Progress table: lattice parameter b, lattice parameter a and formation energy of crystals of space group P2/m that contain silicon

In this round I calculated lattice parameter b, lattice parameter a and formation energy for 10 crystals of space group P2/m that contain silicon using SIESTA 5.4.2 with PBE, and I list the values here. Mean atomic masses follow from the formulas alone. They are not output of the calculations.

```
crystal     b (Å)  a (Å)  formation energy (eV/atom)  mean atomic mass (u)
ZrSi3O8     2.848  4.382                      -2.645                    25
Zn4SiSnO8   2.997  5.110                      -1.764                    38
Mg4SiSnO8   3.009  5.199                      -2.500                    27
Cd4SiSnO8   3.134  5.634                      -1.588                    52
Ti2CoRuSi8  3.666  6.392                      -0.319                    40
CoNiRu2Si8  3.831  6.648                      -0.334                    45
CoNi2RuSi8  3.846  6.777                      -0.341                    42
CoPdRu2Si8  3.859  6.969                      -0.295                    49
CoPtRu2Si8  3.873  6.995                      -0.351                    57
CoIr2RuSi8  3.895  6.998                      -0.369                    64
```

Ordering the table by lattice parameter b gives the same sequence as ordering it by lattice parameter a, without a single exception. CoIr2RuSi8 comes out with the largest lattice parameter b in the table, 3.895 Å, while the smallest lattice parameter b, 2.848 Å, belongs to ZrSi3O8. Among the crystals that contain oxygen, 4 in all, the lattice parameter b averages 2.997 Å, against 3.828 Å for the others. For the series CoNiRu2Si8 3.831 Å, CoPdRu2Si8 3.859 Å, CoPtRu2Si8 3.873 Å, in which a single element moves down its group, each step gives a larger value of lattice parameter b.